### Maximum gap near the Fermi level, change in volume per atom and distance to the site's neighbours for a set of cadmium-doped crystals that contain sulfur

Here you find 6 cadmium-doped crystals that contain sulfur. For each of them, the maximum gap near the Fermi level, change in volume per atom and distance to the site's neighbours were calculated with PBEsol in GPAW 26.7.0, and the table shows the results.

| crystal | crystal structure | defect | max. gap near the Fermi level (eV) | change in volume (%) | mean distance to neighbours (Å) |
|---|---|---|---|---|---|
| ZnS | P6_3mc | Cd-doped, cell of 32 atoms | 1.99 | 1.61 | 2.47 |
| Ga2HgS4 | I-4 | Cd-doped, cell of 35 atoms | 1.69 | -0.13 | 2.52 |
| LiAlS2 | P3m1 | Cd-doped, cell of 36 atoms | 1.63 | 1.23 | 2.55 |
| Ga2TeS2 | I4_1md | Cd-doped, cell of 30 atoms | 1.89 | 1.44 | 2.59 |
| NaGaS2 | I-42d | Cd-doped, cell of 32 atoms | 1.77 | 0.32 | 2.67 |
| Li2S | antifluorite | Cd-doped, cell of 48 atoms | 2.78 | 2.54 | 2.69 |

Of all crystals in the table, Cd-doped Li2S has the largest maximum gap near the Fermi level (2.78 eV), and Cd-doped LiAlS2 has the smallest maximum gap near the Fermi level (1.63 eV). As a tendency, a crystal with a larger change in volume per atom also has a larger maximum gap near the Fermi level. Cd-doped LiAlS2 and Cd-doped Ga2HgS4 go against this tendency. The change in volume per atom is 1.23 % for Cd-doped LiAlS2 and -0.13 % for Cd-doped Ga2HgS4, so it is larger for Cd-doped LiAlS2, but the maximum gap near the Fermi level of Cd-doped LiAlS2 is smaller: 1.63 eV compared with 1.69 eV. On average, the maximum gap near the Fermi level is 1.78 eV for the 3 crystals that contain gallium. For the remaining crystals it is 2.13 eV.